This table covers 11 crystals with the Heusler structure. For each of them it gives the minimum optical phonon frequency, density of states near the Fermi level and lattice parameter a. The values come from PBE calculations run in VASP.

```
crystal  min. optical phonon at Γ (cm⁻¹)  DOS within 0.2 eV of the Fermi level (states/eV per atom)  a (Å)
MnNi2P                             137.4                                                        0.6  5.694
TiZn2Ni                            142.3                                                        0.5  6.013
TiAl2Co                            138.0                                                        1.0  6.061
VCo2Pb                             168.2                                                        1.0  6.125
Al2CdPd                             40.8                                                        0.6  6.457
TiHgPt2                             68.2                                                        0.7  6.481
Li2MgHg                            117.9                                                        0.3  6.603
Sc2ZnPt                             68.2                                                        0.6  6.640
LaMgAg2                             59.8                                                        0.9  7.265
RbNaAu2                             29.0                                                        0.1  7.851
KTl2Bi                              51.9                                                        0.1  8.176
```

The lattice parameter a ranges from 5.694 Å for MnNi2P to 8.176 Å for KTl2Bi. The minimum optical phonon frequency and the lattice parameter a tend to move in opposite directions. This holds for most entries. An exception appears with VCo2Pb and MnNi2P. With 168.2 cm⁻¹, VCo2Pb has the higher minimum optical phonon frequency, while MnNi2P has 137.4 cm⁻¹. The lattice parameter a of VCo2Pb, 6.125 Å, is larger than the 5.694 Å of MnNi2P.